Listed are 8 crystals of four elements with their net spin moment per atom and band gap on the k-point mesh, as calculated with r2SCAN in VASP. Before the calculations, each structure was relaxed with PBE+U. Gaps under 0.1 eV are given as zero. Mean atomic masses follow from the chemical formulas and are not results of the calculations.

| crystal | structure | mean atomic mass (u) | net moment per atom (μB) | gap on the k-point mesh (eV) |
|---|---|---|---|---|
| Mn6CoBiO12 | P1 | 39.5 | 1.300 | 0.00 |
| LiMn3CrO8 | R3m | 27.1 | 0.923 | 1.00 |
| Ni2WMoO8 | C2/m | 43.8 | 0.333 | 2.26 |
| NiAg2P2O7 | C2/c | 37.4 | 0.167 | 1.06 |
| BaSrNiO3 | C2/c | 55.3 | 0.000 | 1.40 |
| Na3V2NiO6 | P-1 | 27.1 | 0.000 | 0.43 |
| Mg2TiFe3O8 | C2/c | 28.0 | 0.000 | 0.00 |
| CaVB3O7 | Cmme | 19.6 | 0.000 | 0.94 |

No clear link between the mean atomic mass and the net spin moment per atom appears here. Of the crystals listed, 4 contain nickel. Their mean net spin moment per atom is 0.125 μB, compared with 0.556 μB for the others. Calculations of this kind do not show whether all of these crystals can be made, and some exist only on paper.